Results for crystals that contain phosphorus: mean nearest-neighbour distances

This table holds calculated mean nearest-neighbour distances for 9 crystals that contain phosphorus. The calculations used PBE and were run in VASP. The mean atomic mass is fixed by the formula of each crystal, so it is not an output of the calculations.

| crystal | mean atomic mass (u) | mean nearest-neighbour distance (Å) |
|---|---|---|
| ZnP2O6 (C2/c) | 25 | 1.584 |
| Hg6AsP (P-6m2) | 164 | 2.944 |
| Ga2SbAsP2 (Imm2) | 66 | 2.465 |
| Y4P2Te3 (P-6m2) | 89 | 2.986 |
| AgB3P3 (Pm) | 33 | 1.848 |
| AgGe2BiP4 (I-4) | 73 | 2.440 |
| Al2In2As3P (Fmm2) | 67 | 2.487 |
| Ge3Sn3P8 (R-3m) | 59 | 2.482 |
| In6SbAs2P3 (P31m) | 88 | 2.628 |

Crystals with a larger mean nearest-neighbour distance mostly have a higher mean atomic mass as well. Ge3Sn3P8 does not follow this: its mean nearest-neighbour distance is larger than that of AgGe2BiP4 (2.482 Å against 2.440 Å), yet its mean atomic mass is lower (59 u against 73 u).